Volume per atom, density and formation energy of crystals of space group Amm2

For 13 crystals of space group Amm2 we have calculated the volume per atom, density and formation energy with rev-vdW-DF2, using VASP, and the results are collected in the following table. One column stands apart: the mean atomic mass is fixed by the formula and is not a result of the calculations.

```
crystal       mean atomic mass (u)  volume per atom (Å³)  density (g/cm³)  formation energy (eV/atom)
Al2B4PN5                        17                 10.88            2.520                      -0.607
Ba3PbO4                         85                 20.46            6.930                      -2.434
Al2B4SbN5                       24                 12.60            3.175                      -0.436
AgAu3S8                         80                 20.49            6.453                       0.036
ScB5P6                          24                 16.23            2.428                       0.162
InAuBrCl                       107                 24.99            7.096                      -0.531
InB5P2N4                        24                 12.65            3.139                       0.086
SnPbTe2                        145                 32.86            7.341                      -0.312
MgPb5Se2S4                     112                 26.04            7.156                      -0.648
Al2B4AsN5                       20                 11.17            3.001                      -0.498
Ca2Zr2Te3Se3                    88                 30.89            4.743                      -1.145
SnPbPF                          94                 23.23            6.716                      -0.673
GePbSeS                         98                 24.33            6.669                      -0.362
```

Crystals with a higher density tend to have a higher mean atomic mass as well, though the rule is not without exceptions. Ba3PbO4 is an exception: its density is higher than that of GePbSeS (6.930 g/cm³ against 6.669 g/cm³), yet its mean atomic mass is lower, 85 u against 98 u.

Density is the mean atomic mass divided by the volume per atom. The atoms of GePbSeS are heavier than those of Ba3PbO4, but they also occupy more room, 24.33 Å³ against 20.46 Å³, and by enough to make GePbSeS the less dense crystal. The same kind of exception appears when Al2B4AsN5 is set beside ScB5P6. Here Al2B4AsN5 has the higher density (3.001 g/cm³, compared with 2.428 g/cm³), and yet its mean atomic mass is lower (20 u, compared with 24 u). The atoms of ScB5P6 are heavier than those of Al2B4AsN5, yet ScB5P6 is less dense. The explanation is that each atom takes up more room, 16.23 Å³ against 11.17 Å³, and since density is mean atomic mass over volume per atom, the volume wins. Along the series Al2B4PN5 2.520 g/cm³, Al2B4AsN5 3.001 g/cm³, Al2B4SbN5 3.175 g/cm³, in which a single element moves down its group, the density goes up with every step.

A word of caution is in order: the calculations do not establish that each of these crystals can be made, and some of them exist only on paper.